## Results for crystals of space group P3m1 that contain nitrogen: lattice parameter a and density of states near the Fermi level

Below are lattice parameter a and density of states near the Fermi level for 11 crystals of space group P3m1 that contain nitrogen, as obtained from calculations with LDA in Quantum ESPRESSO.

| crystal | a (Å) | DOS within 0.2 eV of the Fermi level (states/eV per atom) |
|---|---|---|
| VW2CN2 | 2.8248 | 0.336 |
| Ta2VCN2 | 2.8833 | 0.470 |
| ZrHfSiN3 | 2.9535 | 0.324 |
| B2AsN | 2.9668 | 0.048 |
| Al3SbN2 | 3.0699 | 0.201 |
| HfMoN | 3.1072 | 0.296 |
| AlGa3SbN3 | 3.1075 | 0.167 |
| B2SbN | 3.1523 | 0.244 |
| AlGa3PN3 | 3.2738 | 0.054 |
| InBSbN | 3.5594 | 0.125 |
| Ga3AsPN | 3.6475 | 0.083 |

Lattice parameter a and density of states near the Fermi level tend to move in opposite directions here. Crystals with a larger lattice parameter a mostly show a lower density of states near the Fermi level. B2SbN and B2AsN do not follow this tendency. B2SbN has the larger lattice parameter a (3.1523 Å against 2.9668 Å), but its density of states near the Fermi level is higher (0.244 states/eV per atom against 0.048 states/eV per atom).